We calculated the ionisation energy, electron affinity and band gap of 11 films that contain oxygen with PBE0@PBE in GPAW, and the table summarizes the results. Structural relaxation was done beforehand with PBE.

```
crystal        crystal structure                     film  ionisation energy (eV)  electron affinity (eV)  band gap (eV)
Cs2O(11-20)                 R-3m                   12.8 Å                   3.542                    1.01          2.530
KLaPdO3(100)                C2/m                   13.0 Å                   4.603                    1.78          2.823
In2O3(0001)                    –  10 Å, In at the surface                   7.980                    4.58          3.397
SnSiO4(010)                 Cmmm                    9.8 Å                   8.726                    5.11          3.615
HfO2(010)                 P2_1/c                   10.4 Å                   5.278                    1.23          4.045
BaLaGaO4(100)               I4mm                    9.9 Å                   5.926                    1.70          4.229
CaO(110)               rock salt                    6.8 Å                   5.345                    0.97          4.378
GeO2(0001)                P3_221                    5.8 Å                   9.995                    5.44          4.559
NbInO4(001)                 P2/c                    7.8 Å                   8.204                    3.18          5.029
AlGaO3(0001)                 R-3                    8.9 Å                   8.238                    2.22          6.016
ZrHfO4(010)               P2_1/m                    5.4 Å                   8.161                    1.87          6.289
```

Crystals with a higher ionisation energy mostly have a larger electron affinity as well, though this is a tendency and not a strict rule. The trend does not hold for CaO(110) and KLaPdO3(100). The ionisation energy is 5.345 eV for CaO(110) and 4.603 eV for KLaPdO3(100), while the electron affinity is 0.97 eV and 1.78 eV respectively, so the electron affinity of CaO(110) is smaller. The ionisation energy is highest for GeO2(0001) (9.995 eV) and lowest for Cs2O(11-20) (3.542 eV).